**Formation energy and mean nearest-neighbour distance of crystals of space group P-3m1**

For 10 crystals of space group P-3m1, the formation energy and mean nearest-neighbour distance given here were calculated with PET-OMAD-S, using UPET 0.3.1.

```
crystal	formation energy (eV/atom)	mean nearest-neighbour distance (Å)
Hf2CN	-1.3532	2.276
Nb2SiN3	-0.9169	2.048
AlRu3Si2	-0.7628	2.506
YNbBe2Si2	-0.6118	2.364
YNbBe2Ge2	-0.5381	2.389
CaZn2Sb2	-0.4436	2.771
Pt2Si3	-0.3833	2.460
CaSn2Sb2	-0.2780	3.053
CaPb2Bi2	-0.2427	3.235
SnP	-0.0152	2.413
```

- At the upper end of the formation energy values stands SnP, with -0.0152 eV/atom. At the lower end stands Hf2CN, with -1.3532 eV/atom.
- For most pairs of crystals in the table, the one with the larger mean nearest-neighbour distance also has the higher formation energy.
- One departure from this pattern concerns CaZn2Sb2 and SnP. The mean nearest-neighbour distance of CaZn2Sb2 is larger (2.771 Å against 2.413 Å), while its formation energy is lower (-0.4436 eV/atom against -0.0152 eV/atom).
- AlRu3Si2 and YNbBe2Ge2 likewise depart from the tendency: AlRu3Si2 has the larger mean nearest-neighbour distance (2.506 Å against 2.389 Å), but its formation energy of -0.7628 eV/atom is lower than that of YNbBe2Ge2, which is -0.5381 eV/atom.
- For the subset of 3 crystals that contain calcium, the average formation energy amounts to -0.3214 eV/atom, whereas the other crystals give an average of -0.6545 eV/atom.